## Calculated mean nearest-neighbour distance and surface energy of films that contain lanthanum

This table covers 12 films that contain lanthanum. For each crystal it gives the mean nearest-neighbour distance and surface energy. The values come from calculations with PBEsol in GPAW.

| crystal | crystal structure | film | mean nearest-neighbour distance (Å) | surface energy (J/m²) |
|---|---|---|---|---|
| CaLaCd2(110) | Heusler | 8.1 Å | 3.238 | 0.837 |
| LaSbTe(100) | P4/nmm | 10.9 Å | 3.103 | 0.924 |
| LaHg2(11-20) | P6/mmm | 12.5 Å | 3.044 | 1.001 |
| Li3LaBi2(10-10) | P-3m1 | 16.2 Å | 2.868 | 0.901 |
| LaGa3Cu(100) | I4mm | 4.2 Å | 2.609 | 1.223 |
| LaRhSi3(100) | I4mm | 8.5 Å | 2.514 | 1.341 |
| LaRu2Si2(100) | I4/mmm | 4.2 Å | 2.461 | 2.166 |
| La2SO2(11-20) | P-3m1 | 8.0 Å | 2.408 | 0.960 |
| CsLaCdN2(100) | Cmc2_1 | 7.4 Å | 2.381 | 0.714 |
| LaCo2P2(101) | I4/mmm | 3.5 Å | 2.295 | 1.573 |
| La2O3(10-11) | P-3m1 | 11.8 Å | 2.279 | 1.252 |
| LaTaSi2O8(100) | I-4m2 | 10.3 Å | 1.739 | 0.491 |

For these crystals, knowing the surface energy does not help to guess the mean nearest-neighbour distance. No crystal in the table has a mean nearest-neighbour distance above that of CaLaCd2(110), which is 3.238 Å. No crystal has one below that of LaTaSi2O8(100), which is 1.739 Å.